## Distance to the site's neighbours and change in volume per atom of point defects in crystals that contain indium

This page collects calculated distance to the site's neighbours and change in volume per atom for 18 point defects in crystals that contain indium. The calculations used PBEsol in Quantum ESPRESSO.

| crystal | crystal structure | defect | mean distance to neighbours (Å) | change in volume (%) |
|---|---|---|---|---|
| InCu7O4 | P2/m | N-doped, cell of 24 atoms | 1.8084 | -1.3 |
| Ga2InAsP2 | P3m1 | N-doped, cell of 24 atoms | 2.0909 | -4.0 |
| AlGaIn2N4 | I-4 | Hg-doped, cell of 32 atoms | 2.2276 | 2.5 |
| GaIn7N8 | P3m1 | 14.3% Pb | 2.2696 | 2.8 |
| Zn3GaInO6 | R3m | 16.7% F | 2.3573 | 5.4 |
| Sc2Al2InN5 | C2/m | S-doped, cell of 30 atoms | 2.4196 | 4.1 |
| In2AsP | Pm | Ga-doped, cell of 24 atoms | 2.4508 | -1.8 |
| CuInS2 | I-42d | Ag-doped, cell of 32 atoms | 2.4781 | 1.8 |
| Al3In2As5 | R3m | 11.1% Ge | 2.5436 | 0.9 |
| In3Sb2As | Imm2 | 16.7% Zn | 2.5546 | -4.6 |
| GaInCu2Se4 | I-4 | Cd-doped, cell of 32 atoms | 2.6030 | 1.1 |
| Ga3In2SbAs4 | R3m | 25% Cd | 2.6215 | -0.7 |
| In5SbAs4 | R3m | 20% Mg | 2.6237 | -1.2 |
| In3TlN4 | P3m1 | 25% Si | 2.6722 | 12.7 |
| AlGa3In2Sb6 | P3m1 | Ge-doped, cell of 36 atoms | 2.6774 | -0.8 |
| In3AsP2 | P3m1 | Se-doped, cell of 24 atoms | 2.7344 | 2.3 |
| InSb | zinc blende | 25% Hg | 2.7734 | -1.4 |
| InPt3 | Cu3Au type | Ag-doped, cell of 32 atoms | 2.8135 | -0.4 |

- The change in volume per atom ranges from -4.6 % for In3Sb2As with 16.7% Zn to 12.7 % for In3TlN4 with 25% Si.
- In these crystals, distance to the site's neighbours and change in volume per atom do not appear to be related in any clear way.
- Among the entries, 4 contain nitrogen. Their change in volume per atom averages 5.5 %, while the other crystals average -0.3 %.